# Crystals that contain cadmium, calculated effective electron mass and minimum direct gap

The following effective electron mass and minimum direct gap of 8 crystals that contain cadmium come from calculations I ran in VASP with r2SCAN. Unlike the other columns, the mean atomic mass is fixed by the formula.

```
crystal,structure,electron mass (mₑ),mean atomic mass (u),minimum direct gap (eV)
MgCdMo2O8,P2,1.77,38,2.766
Li2CdSnS4,Pmn2_1,0.29,47,2.497
Cd4Si3GeN8,P1,0.28,45,2.302
Y2CdP2Br2,R3m,0.26,73,0.836
MgCd5S6,P31m,0.19,65,1.974
Mg3Zn2CdSe3S3,P31m,0.18,54,2.370
Mg3Cd2Te3Se2,Cm,0.18,84,1.880
ZnCd5Te6,P31m,0.10,116,1.252
```

As a rule, a higher mean atomic mass goes with a smaller effective electron mass here, with some exceptions. Y2CdP2Br2 and Mg3Zn2CdSe3S3 go against this: Y2CdP2Br2 has the higher mean atomic mass of the two (73 u against 54 u), yet its effective electron mass is larger (0.26 mₑ against 0.18 mₑ). Of all entries, MgCdMo2O8 shows the largest effective electron mass (1.77 mₑ) and ZnCd5Te6 the smallest (0.10 mₑ).